## Point defects in crystals that contain gallium: change in volume per atom and distance to the site's neighbours

Using PBE+D3(BJ) as implemented in VASP 6.6.1, the change in volume per atom and distance to the site's neighbours of 11 point defects in crystals that contain gallium were calculated. The results are shown below.

```
crystal      crystal structure                      defect  change in volume (%)  mean distance to neighbours (Å)
GaBPN                    P-6m2                       25% O                 -7.50                           1.9203
Ga3InTe4                  P3m1                    6.25% As                 -2.62                           2.4788
GaInSe2                    R3m   P-doped, cell of 28 atoms                 -1.65                           2.4976
GaInTe2                  P-6m2  Fe-doped, cell of 32 atoms                 -1.25                           2.5303
Ga3InTe2Se2               P3m1  As-doped, cell of 32 atoms                 -1.07                           2.4784
Ga4TeSe3                  P3m1  Sb-doped, cell of 32 atoms                 -0.84                           2.6586
Ga3InSe3S                 P3m1                    16.7% Hg                  0.04                           2.6786
Ga4Te3Se                  P3m1                    6.25% Cd                  0.72                           2.7159
GaIn3Se4                  P3m1                    8.33% Pb                  1.62                           2.8510
Ga2InSe3                  P3m1   I-doped, cell of 36 atoms                  1.82                           2.8335
Ga4In4Se7S                  Pm                      25% Pb                  5.13                           2.8125
```

As a rule, though with some exceptions, the crystals with the larger distances to the site's neighbours also have the larger changes in volume per atom. P-doped GaInSe2 goes against this trend. Its distance to the site's neighbours is larger than that of As-doped Ga3InTe2Se2, 2.4976 Å against 2.4784 Å. Yet its change in volume per atom is smaller, -1.65 % against -1.07 %. Averaged over the 8 crystals that contain selenium, the distance to the site's neighbours is 2.6908 Å, compared with 2.3098 Å for the rest.